### The volume per atom and density of crystals of three elements

The values in the table were not taken from experiment but calculated with HSE06 in the unnamed code: they gave the volume per atom and density of 16 crystals of three elements. Unlike the other columns, the mean atomic mass was not calculated but taken from the chemical formula.

| crystal | mean atomic mass (u) | volume per atom (Å³) | density (g/cm³) |
|---|---|---|---|
| InAu2Bi (P-6m2) | 179.4 | 24.056 | 12.39 |
| TiTa3Si2 (Fmm2) | 107.8 | 15.794 | 11.34 |
| WMo3N4 (P-3m1) | 66.0 | 9.808 | 11.17 |
| SnPb3O6 (R-3) | 83.6 | 14.285 | 9.72 |
| AlCuPd2 (Pmma) | 75.8 | 13.751 | 9.16 |
| CuWO4 (P2/c) | 51.9 | 10.985 | 7.85 |
| Nb2V3Mo (R-3m) | 72.4 | 15.352 | 7.83 |
| BaSnO3 (cubic perovskite) | 60.8 | 14.002 | 7.21 |
| SrRuO3 (cubic perovskite) | 47.3 | 12.014 | 6.54 |
| SrCu2O3 (Cmmm) | 43.8 | 13.305 | 5.46 |
| La2PO2 (I4/mmm) | 68.2 | 20.824 | 5.43 |
| Zn8SO7 (P3m1) | 41.7 | 12.768 | 5.42 |
| Mg6TeSe5 (C2/m) | 55.7 | 21.358 | 4.33 |
| SrMg2As2 (P-3m1) | 57.2 | 25.047 | 3.79 |
| CaSiAs2 (I-42d) | 54.5 | 24.203 | 3.74 |
| LiScO2 (R-3m) | 21.0 | 12.407 | 2.81 |

The density was highest for InAu2Bi and lowest for LiScO2, with values of 12.39 g/cm³ and 2.81 g/cm³. When the crystals were compared by density and by mean atomic mass, a higher density was mostly matched by a higher mean atomic mass.

Comparing CuWO4 with La2PO2 gave a counterexample. The density of CuWO4, 7.85 g/cm³, was higher than that of La2PO2, 5.43 g/cm³, whereas its mean atomic mass, 51.9 u, was lower than the 68.2 u found for La2PO2. Although the atoms of La2PO2 were heavier on average, La2PO2 had the lower density. This followed from the volume per atom, 20.824 Å³ for La2PO2 and 10.985 Å³ for CuWO4. Density is mean atomic mass over volume per atom, and the difference in volume outweighed the difference in mass.